## Density, density of states near the Fermi level and volume per atom of crystals that contain gold

The density, density of states near the Fermi level and volume per atom given here for 7 crystals that contain gold are calculated values, obtained with SCAN in VASP 6.6.1.

| crystal | density (g/cm³) | DOS within 0.2 eV of the Fermi level (states/eV per atom) | volume per atom (Å³) |
|---|---|---|---|
| Ti3Au (Pm-3n) | 8.8 | 0.9 | 16.09 |
| Y2MgAu2Sn (P3m1) | 8.6 | 0.7 | 23.01 |
| AlAu (Fd-3m) | 11.4 | 0.5 | 16.35 |
| InNiAuSn (P3m1) | 10.6 | 0.4 | 19.09 |
| AuSn (NiAs type) | 11.7 | 0.3 | 22.33 |
| Cu3Au (Cu3Au type) | 12.6 | 0.3 | 12.72 |
| Au3Sn (Fm-3m) | 15.7 | 0.2 | 18.77 |

In most cases, the density is lower where the density of states near the Fermi level is higher. One departure is seen for Ti3Au, whose density of states near the Fermi level of 0.9 states/eV per atom is higher than the 0.7 states/eV per atom of Y2MgAu2Sn, while its density of 8.8 g/cm³ is higher than the 8.6 g/cm³ of Y2MgAu2Sn. Among the crystals listed, Ti3Au has the highest density of states near the Fermi level, at 0.9 states/eV per atom, and Au3Sn the lowest, at 0.2 states/eV per atom.